Volume per atom and bulk modulus, crystals of three elements

Calculated volume per atom and bulk modulus of 17 crystals of three elements. Method SevenNet-l3i5, program SevenNet 0.13.0.

| crystal | structure | volume per atom (Å³) | bulk modulus (GPa) |
|---|---|---|---|
| AlB2N3 | Imm2 | 7.37 | 271.0 |
| CoNiB2 | Amm2 | 7.92 | 286.2 |
| Ru3OsB8 | Amm2 | 9.16 | 257.6 |
| B4P3N | P-43m | 10.18 | 157.9 |
| Ti3TaO8 | Immm | 11.10 | 211.2 |
| CoCuRu2 | Pmmm | 12.62 | 236.5 |
| Y2Sc3N5 | R-3m | 12.85 | 175.3 |
| GaFe6Sn | P-6m2 | 13.09 | 130.3 |
| Zn3CdO4 | Amm2 | 14.12 | 108.1 |
| ScAgO2 | R-3m | 14.22 | 123.7 |
| CoPt2Si6 | P-3m1 | 14.83 | 145.7 |
| Cr2CoPb | Heusler | 15.26 | 123.1 |
| Hf2In2O7 | C2/m | 15.59 | 106.7 |
| Mg4AgAu3 | Im-3m | 18.18 | 78.1 |
| Al4InP5 | R3m | 21.79 | 74.4 |
| La2CdCu2 | Cmmm | 24.49 | 51.8 |
| HfTiCl6 | Fm-3m | 30.18 | 43.1 |

Of all entries, HfTiCl6 has the largest volume per atom and AlB2N3 the smallest volume per atom, with 30.18 Å³ and 7.37 Å³. Crystals with a higher bulk modulus mostly have a smaller volume per atom. An exception is CoCuRu2: its bulk modulus is higher than that of B4P3N (236.5 GPa against 157.9 GPa), yet its volume per atom is larger (12.62 Å³ against 10.18 Å³).